### Calculated longitudinal speed of sound, bulk modulus and shear modulus of crystals of space group P4/mmm

Calculations with PET-OMat-S in UPET 0.3.1 were carried out for 12 crystals of space group P4/mmm. The resulting longitudinal speed of sound, bulk modulus and shear modulus are summarized in the table.

| crystal | longitudinal speed of sound (km/s) | bulk modulus (GPa) | shear modulus (GPa) |
|---|---|---|---|
| Ti2Ru3W | 5.9 | 235.51 | 107.2 |
| Mn5Co4Pd | 5.9 | 188.63 | 78.8 |
| HfInN2 | 5.0 | 185.65 | 61.3 |
| FePdPt2 | 4.3 | 183.42 | 74.7 |
| Al6NiPtRh4 | 5.7 | 181.95 | 67.1 |
| Zn2Ru4GeSn | 5.2 | 178.09 | 72.3 |
| NiCu6Pt | 4.7 | 163.62 | 57.4 |
| Ti2GaMo | 5.6 | 134.99 | 57.8 |
| SmTi2AlN | 6.0 | 116.55 | 59.7 |
| Mg3BN3 | 8.2 | 110.65 | 54.8 |
| TaNbP8 | 6.1 | 107.38 | 60.7 |
| La2GaIn | 3.4 | 48.53 | 19.6 |

The highest shear modulus in the table is found for Ti2Ru3W (107.2 GPa), and the lowest shear modulus for La2GaIn (19.6 GPa). A broad positive relation between bulk modulus and shear modulus is seen: the crystals with a higher bulk modulus mostly show a higher shear modulus. Counter to the trend, NiCu6Pt shows a shear modulus of 57.4 GPa, which is lower than the 60.7 GPa found for TaNbP8, even though NiCu6Pt has the higher bulk modulus (163.62 GPa against 107.38 GPa).